Calculated electron affinity, minimum direct gap, mean nearest-neighbour distance and surface energy for films with (110) faces

Below, the table shows the electron affinity, minimum direct gap, mean nearest-neighbour distance and surface energy of 7 films with (110) faces, as we calculate them with HSE06 in the unnamed plane-wave code.

| crystal | crystal structure | film | electron affinity (eV) | minimum direct gap (eV) | mean nearest-neighbour distance (Å) | surface energy (J/m²) |
|---|---|---|---|---|---|---|
| In2GeTe(110) | I-42d | 4.5 Å | 3.521 | 1.84 | 2.684 | 0.3 |
| Ca2Ge3O8(110) | C2/m | 5.1 Å | 3.172 | 4.92 | 1.833 | 0.8 |
| CdSiP2(110) | I-42d | 18.0 Å | 4.128 | 1.90 | 2.312 | 0.8 |
| Sr2SnO4(110) | Cmce | 7.8 Å | 1.935 | 4.03 | 2.101 | 1.1 |
| MgZnTe2(110) | I-42d | 6.7 Å | 3.251 | 2.91 | 2.641 | 0.3 |
| MgHgTe2(110) | I-42d | 13.7 Å | 3.819 | 2.01 | 2.773 | 0.2 |
| SrGeF6(110) | Fm-3m | 14.9 Å | 2.522 | 6.99 | 1.868 | 0.6 |

CdSiP2(110) has the largest electron affinity in the table (4.128 eV), and Sr2SnO4(110) has the smallest electron affinity (1.935 eV). As a rule, the table shows a smaller electron affinity for crystals whose minimum direct gap is larger. The trend breaks for Ca2Ge3O8(110) and Sr2SnO4(110). Although the minimum direct gap of Ca2Ge3O8(110) is larger (4.92 eV, compared with 4.03 eV for Sr2SnO4(110)), the electron affinity of Ca2Ge3O8(110) is larger (3.172 eV, compared with 1.935 eV).